The table lists the maximum zone-centre phonon frequency without LO shift, formation energy and mean nearest-neighbour distance of 15 crystals that contain selenium, as calculated with PBEsol+D3(BJ) in SIESTA 5.4.2.

```
crystal             max. phonon at Γ, no LO shift (cm⁻¹)  formation energy (eV/atom)  mean nearest-neighbour distance (Å)
Mg4CdSe3S2 (I-4m2)                                   381                       -1.17                                2.506
Cs4SeS4 (P-43m)                                      288                       -0.99                                2.876
MgZnSe2 (P6_3mc)                                     347                       -0.84                                2.473
MgZnSe2 (P3m1)                                       313                       -0.84                                2.475
MgCd4Se5 (I-4m2)                                     315                       -0.63                                2.607
Zn4CdSe3S2 (I-4m2)                                   321                       -0.59                                2.398
GaSe (P6_3/mmc)                                      319                       -0.55                                2.449
Zn3HgSe2S2 (Pmm2)                                    323                       -0.55                                2.383
In4Se3S (P3m1)                                       275                       -0.50                                2.615
BiSbSe3 (R3m)                                        205                       -0.36                                2.867
GaCuSe2 (I-42d)                                      258                       -0.33                                2.397
ZnHgSe2 (P-4m2)                                      248                       -0.32                                2.499
Hg2SeS (P3m1)                                        268                       -0.24                                2.560
Zn3HgTe2Se2 (P3m1)                                   235                       -0.21                                2.549
Zn2HgTe2Se (P3m1)                                    239                       -0.18                                2.569
```

As a rule, crystals whose formation energy is higher have a lower maximum zone-centre phonon frequency without LO shift. An exception is formed by Zn3HgSe2S2 and Cs4SeS4: Zn3HgSe2S2 has the higher formation energy (-0.55 eV/atom against -0.99 eV/atom), yet its maximum zone-centre phonon frequency without LO shift is higher (323 cm⁻¹ against 288 cm⁻¹). A similar exception is presented by Hg2SeS in comparison with BiSbSe3. Although a higher formation energy is computed for Hg2SeS (-0.24 eV/atom, against -0.36 eV/atom for BiSbSe3), a maximum zone-centre phonon frequency without LO shift of 268 cm⁻¹ is obtained, which is higher than the value of 205 cm⁻¹ for BiSbSe3. With 381 cm⁻¹, the maximum zone-centre phonon frequency without LO shift of Mg4CdSe3S2 is the highest in the table. That of BiSbSe3, 205 cm⁻¹, is the lowest.